The surface energy and mean nearest-neighbour distance of 14 films that contain yttrium were calculated with PET-OMat-S in UPET 0.3.1, and the results are collected in the following table.

| crystal | crystal structure | film | surface energy (J/m²) | mean nearest-neighbour distance (Å) |
|---|---|---|---|---|
| YSc4N5(100) | C2/m | 14.1 Å | 2.68 | 2.1628 |
| YSc2N3(10-10) | P-3m1 | 8.4 Å | 2.66 | 2.1129 |
| YAl4N5(100) | C2/m | 8.7 Å | 2.18 | 1.9731 |
| Y2Sc3AlN6(010) | C2/m | 14.6 Å | 2.08 | 2.1632 |
| YFeNiSi2(100) | I-4m2 | 5.8 Å | 1.89 | 2.3922 |
| Y2AlNi2(100) | Immm | 4.1 Å | 1.26 | 2.5087 |
| Ba2YTaO6(110) | Fm-3m | 9.0 Å | 1.24 | 2.1642 |
| YNi(001) | Pnma | 5.5 Å | 1.10 | 2.5271 |
| YN(001) | rock salt | 9.7 Å | 1.01 | 2.3450 |
| Y2AlSi2Sn(010) | C2/m | 4.2 Å | 0.94 | 2.6937 |
| YCd2(11-20) | P6/mmm | 12.4 Å | 0.93 | 3.0197 |
| YScInN3(010) | Imm2 | 4.7 Å | 0.82 | 2.2578 |
| YSc2In2N5(110) | I4mm | 4.7 Å | 0.80 | 2.2180 |
| YS(001) | rock salt | 13.6 Å | 0.45 | 2.7217 |

Mean nearest-neighbour distance and surface energy are negatively correlated in this set: crystals whose mean nearest-neighbour distance is larger mostly have a lower surface energy. Compared with YSc2In2N5(110), YNi(001) combines a larger mean nearest-neighbour distance (2.5271 Å versus 2.2180 Å) with a higher surface energy (1.10 J/m² versus 0.80 J/m²), contrary to the tendency stated above. The comparison of Y2AlNi2(100) with YScInN3(010) also departs from the trend. Although the mean nearest-neighbour distance of Y2AlNi2(100) is larger (2.5087 Å compared with 2.2578 Å), its surface energy of 1.26 J/m² is higher than the 0.82 J/m² found for YScInN3(010). YSc4N5(100) and Ba2YTaO6(110) have nearly the same mean nearest-neighbour distance (2.1628 Å and 2.1642 Å) but clearly different surface energies (2.68 J/m² and 1.24 J/m²). The 7 crystals that contain nitrogen have a mean surface energy of 1.75 J/m², compared with 1.12 J/m² for the others. The highest surface energy in the table belongs to YSc4N5(100) (2.68 J/m²), the lowest surface energy to YS(001) (0.45 J/m²).